Calculated distance to the site's neighbours and change in volume per atom: niobium-doped crystals that contain germanium

Here you find 9 niobium-doped crystals that contain germanium. For each of them, the distance to the site's neighbours and change in volume per atom were calculated with PET-OMat-S in UPET 0.3.1, and the table shows the results.

| crystal | crystal structure | defect | mean distance to neighbours (Å) | change in volume (%) |
|---|---|---|---|---|
| GeTe | R3m | Nb-doped, cell of 54 atoms | 2.93 | -0.8 |
| Hf3Ge2 | P4/mbm | Nb-doped, cell of 30 atoms | 2.78 | -0.8 |
| Hf2SiGeO8 | I-4 | Nb-doped, cell of 24 atoms | 2.19 | -0.5 |
| Ti3GeC2 | P6_3/mmc | Nb-doped, cell of 48 atoms | 2.24 | 0.4 |
| Ti3TaSi3Ge | Pmm2 | Nb-doped, cell of 32 atoms | 2.87 | 0.7 |
| WGe2 | I4/mmm | Nb-doped, cell of 27 atoms | 2.75 | 0.8 |
| CdGeP2 | I-42d | Nb-doped, cell of 32 atoms | 2.41 | 1.0 |
| TiGeO4 | P-42_1m | Nb-doped, cell of 24 atoms | 2.02 | 2.4 |
| GeO2 | Pbcn | Nb-doped, cell of 24 atoms | 2.03 | 4.5 |

If you compare the distance to the site's neighbours and the change in volume per atom column, you will see that a larger distance to the site's neighbours mostly goes with a smaller change in volume per atom. Not every pair fits. Take Nb-doped WGe2 (distance to the site's neighbours 2.75 Å, change in volume per atom 0.8 %) and Nb-doped Hf2SiGeO8 (distance to the site's neighbours 2.19 Å, change in volume per atom -0.5 %): Nb-doped WGe2 has the larger distance to the site's neighbours, yet its change in volume per atom is larger. The largest distance to the site's neighbours in the table belongs to Nb-doped GeTe and the smallest distance to the site's neighbours to Nb-doped TiGeO4. On average, the distance to the site's neighbours is 2.08 Å for the 3 crystals that contain oxygen. For the remaining crystals it is 2.66 Å.